The table below lists the distance to the site's neighbours and change in volume per atom of 11 gallium-doped crystals, as calculated with PBEsol in the unnamed code.

| crystal | crystal structure | defect | mean distance to neighbours (Å) | change in volume (%) |
|---|---|---|---|---|
| SiGeSn2 | P3m1 | Ga-doped, cell of 32 atoms | 2.5506 | 0.169 |
| Ti2AlN | P6_3/mmc | Ga-doped, cell of 32 atoms | 2.8820 | −0.197 |
| Zn3CdAg3Sn | Pmm2 | Ga-doped, cell of 32 atoms | 3.0933 | −1.338 |
| ZnCdO2 | P3m1 | Ga-doped, cell of 36 atoms | 1.8974 | 0.212 |
| SiC | C2/m | Ga-doped, cell of 72 atoms | 2.0370 | 0.237 |
| Ag2HgSiS4 | I-42m | Ga-doped, cell of 32 atoms | 2.4729 | −0.550 |
| CdCuAgSiSe4 | I-4 | Ga-doped, cell of 32 atoms | 2.5986 | −0.282 |
| RuSi | P2_12_12_1 | Ga-doped, +1.5% biaxial strain in the (001) plane, cell of 32 atoms | 2.7314 | 0.198 |
| CdTe | P3_121 | Ga-doped, cell of 24 atoms | 2.7900 | −0.170 |
| Nb3Sn | Pm-3n | Ga-doped, cell of 32 atoms | 2.8607 | −0.900 |
| Sr3Ti2O7 | I4/mmm | Ga-doped, cell of 48 atoms | 1.9783 | 0.084 |

In this set, the change in volume per atom is largest for Ga-doped SiC and smallest for Ga-doped Zn3CdAg3Sn, with values of 0.237 % and −1.338 %. As a rule, the crystals with the larger distance to the site's neighbours are those with the smaller change in volume per atom.

An exception is found in Ga-doped RuSi and Ga-doped Ag2HgSiS4: Ga-doped RuSi has the larger distance to the site's neighbours of the two (2.7314 Å against 2.4729 Å), yet its change in volume per atom is larger than that of Ga-doped Ag2HgSiS4 (0.198 % against −0.550 %). Similarly, the tendency is not reproduced in the comparison of Ga-doped CdTe with Ga-doped CdCuAgSiSe4. Of the two, Ga-doped CdTe has the larger distance to the site's neighbours (2.7900 Å, compared with 2.5986 Å for Ga-doped CdCuAgSiSe4), while its change in volume per atom (−0.170 %) is larger than that of Ga-doped CdCuAgSiSe4 (−0.282 %).